We calculated transverse speed of sound, longitudinal speed of sound and shear modulus for 10 crystals of three elements. The method was PBE and the program was VASP. The results are collected in the table below. Keep in mind that the mean atomic mass is fixed by the formula. It is not an outcome of the calculations.

\begin{tabular}{lrrrr}
\hline
crystal & transverse speed of sound (km/s) & longitudinal speed of sound (km/s) & mean atomic mass (u) & shear modulus (GPa) \\
\hline
ZnHg2Te3 (Imm2) & 1.496 & 2.9 & 141.6 & 15.40 \\
WMoC (P2\_1/c) & 3.553 & 6.4 & 97.3 & 162.02 \\
Cs3KSe6 (Cm) & 1.195 & 2.1 & 91.2 & 5.56 \\
GaAlSb2 (R3m) & 2.482 & 4.3 & 85.1 & 28.88 \\
ZnCdSe2 (I-42d) & 1.962 & 3.8 & 83.9 & 20.24 \\
HfSnO3 (cubic perovskite) & 3.191 & 5.9 & 69.0 & 82.53 \\
LuYO3 (P-3m1) & 2.331 & 5.1 & 62.4 & 42.59 \\
BaZrO3 (cubic perovskite) & 3.918 & 6.7 & 55.3 & 92.73 \\
Al3Ni2Rh (P-3m1) & 2.766 & 6.0 & 50.2 & 50.27 \\
Sc2PN (P4/mmm) & 4.989 & 8.2 & 33.7 & 90.93 \\
\hline
\end{tabular}

The highest shear modulus in this set belongs to WMoC, and the lowest shear modulus belongs to Cs3KSe6. Their values are 162.02 GPa and 5.56 GPa. Most crystals with a higher longitudinal speed of sound also have a higher shear modulus. This is a tendency, not a strict rule. Sc2PN and WMoC go against this tendency. Sc2PN has the higher longitudinal speed of sound of the two (8.2 km/s and 6.4 km/s), but its shear modulus of 90.93 GPa is lower than that of WMoC, which is 162.02 GPa.